Table of band gaps, crystals that contain indium

This table holds calculated band gaps for 8 crystals that contain indium. The method was rev-vdW-DF2, and the program was CP2K. The crystal structures were relaxed beforehand with PBEsol. The mean atomic mass was not computed in these runs. It is set by the composition.

\begin{tabular}{lrr}
\hline
crystal & band gap (eV) & mean atomic mass (u) \\
\hline
In2Pt3 (P6\_3/mmc) & 0.0 & 163 \\
Sc2AlIn2N5 (R3m) & 1.0 & 42 \\
InAuTeSe (P4mm) & 0.0 & 130 \\
Al2GaIn3N6 (P3m1) & 0.4 & 46 \\
AlInP2 (R3m) & 1.4 & 51 \\
Sr2TaInO6 (I4/m) & 4.3 & 57 \\
Nb2InC (P6\_3/mmc) & 0.0 & 78 \\
InAu3BiSb (P2\_1/m) & 0.0 & 173 \\
\hline
\end{tabular}

In most cases, where the mean atomic mass is higher, the band gap is smaller. Sr2TaInO6 goes against this. Its mean atomic mass is higher than that of Sc2AlIn2N5 (57 u against 42 u). Yet its band gap is larger (4.3 eV against 1.0 eV).